A table of crystals of space group R3m that contain germanium with their minimum direct gap, formation energy and mean nearest-neighbour distance

We start from a table of 16 crystals of space group R3m that contain germanium. The columns give the minimum direct gap, formation energy and mean nearest-neighbour distance, which were obtained from PBE calculations run in VASP 6.6.1. The mean atomic mass is not a result of the calculations. It follows directly from the chemical formula.

<table>
<tr><th>crystal</th><th>minimum direct gap (eV)</th><th>formation energy (eV/atom)</th><th>mean nearest-neighbour distance (Å)</th><th>mean atomic mass (u)</th></tr>
<tr><td>GeSnTe2</td><td>0.6</td><td>-0.18</td><td>2.977</td><td>111.63</td></tr>
<tr><td>GeSnTeSe</td><td>0.4</td><td>-0.25</td><td>2.871</td><td>99.48</td></tr>
<tr><td>GeSnTeS</td><td>0.4</td><td>-0.23</td><td>2.804</td><td>87.75</td></tr>
<tr><td>Ge3PbSe3S</td><td>0.5</td><td>-0.28</td><td>2.740</td><td>86.76</td></tr>
<tr><td>GeSn3TeS7</td><td>0.3</td><td>-0.25</td><td>2.547</td><td>65.06</td></tr>
<tr><td>Si7Ge</td><td>1.2</td><td>0.01</td><td>2.372</td><td>33.65</td></tr>
<tr><td>Si13Ge</td><td>1.3</td><td>0.01</td><td>2.369</td><td>31.27</td></tr>
<tr><td>Zn4GeO5</td><td>0.8</td><td>-1.26</td><td>2.017</td><td>41.41</td></tr>
<tr><td>HfGe2N4</td><td>0.9</td><td>-0.37</td><td>1.992</td><td>54.25</td></tr>
<tr><td>ZrGe2N4</td><td>0.8</td><td>-0.31</td><td>1.988</td><td>41.79</td></tr>
<tr><td>MgZn3GeO6</td><td>0.3</td><td>-1.55</td><td>1.983</td><td>35.37</td></tr>
<tr><td>TiGe2N4</td><td>1.4</td><td>-0.32</td><td>1.949</td><td>35.59</td></tr>
<tr><td>Si2GeN4</td><td>2.6</td><td>-0.60</td><td>1.859</td><td>26.40</td></tr>
<tr><td>Zr2SiGeO8</td><td>4.6</td><td>-2.74</td><td>1.735</td><td>34.26</td></tr>
<tr><td>ZrSi2GeO8</td><td>3.8</td><td>-2.57</td><td>1.660</td><td>29.00</td></tr>
<tr><td>GeC4</td><td>2.1</td><td>0.79</td><td>1.636</td><td>24.13</td></tr>
</table>

As a rule, mean nearest-neighbour distance and mean atomic mass move together in this table. A larger mean nearest-neighbour distance tends to come with a higher mean atomic mass, though not in every case. Compare Si7Ge and ZrGe2N4. Si7Ge has the larger mean nearest-neighbour distance, 2.372 Å against 1.988 Å. But its mean atomic mass, 33.65 u, is lower than the 41.79 u of ZrGe2N4. A simple case is TiGe2N4 1.949 Å, ZrGe2N4 1.988 Å, HfGe2N4 1.992 Å. Moving down the group, the mean nearest-neighbour distance increases at every step.